The table below gives the volume per atom and density of 9 crystals of space group R3m, calculated with LDA in VASP. The mean atomic mass in the table is not a calculated result. It follows directly from the chemical formula.

```
crystal   volume per atom (Å³)  density (g/cm³)  mean atomic mass (u)
CsMgBiO3                 21.50             5.33                    69
Al2O3                     8.88             3.81                    20
InGaZnO4                 11.36             6.55                    45
GaInP2                   22.17             4.62                    62
MoS2                     16.92             5.24                    53
MoN2                     10.15             6.76                    41
SnO2                     12.12             6.88                    50
WS2                      17.17             7.99                    83
PbS                      24.95             7.96                   120
```

Of all the crystals listed, PbS has the largest volume per atom (24.95 Å³) and Al2O3 the smallest (8.88 Å³). As a rule, the crystals with a larger volume per atom also have a higher mean atomic mass, though the rule is not strict.

A counterexample is GaInP2, which has a larger volume per atom than WS2 (22.17 Å³ against 17.17 Å³) and still a mean atomic mass that is lower (62 u against 83 u). Averaged over the 3 crystals that contain sulfur, the volume per atom is 19.68 Å³, compared with 14.36 Å³ for the remaining ones.